# Results for the minimum direct gaps of crystals that contain oxygen

For 9 crystals that contain oxygen, the minimum direct gaps were computed at the WC level with Elk. The values are given in the table. All calculations used structures previously relaxed with PBEsol. The mean atomic mass in the table was obtained directly from the formula and not from the calculations.

| crystal | structure | minimum direct gap (eV) | mean atomic mass (u) |
|---|---|---|---|
| TaAlPb2O6 | P4/mmm | 1.46 | 72 |
| GeO2 | P4_2/mnm | 1.52 | 35 |
| Na2Li2SO | R-3m | 1.83 | 18 |
| BaSrTi2O6 | Imm2 | 2.01 | 42 |
| PbZrO3 | cubic perovskite | 2.36 | 69 |
| Ba2TiSnO6 | Fm-3m | 2.95 | 54 |
| BaZr2SnO6 | Amm2 | 3.40 | 53 |
| BaZr2PbO6 | Amm2 | 3.77 | 62 |
| Li2O | antifluorite | 5.32 | 10 |

Within this set of crystals, the mean atomic mass showed no clear dependence on the minimum direct gap. Among these crystals, the minimum direct gap was largest for Li2O, with 5.32 eV, and smallest for TaAlPb2O6, with 1.46 eV.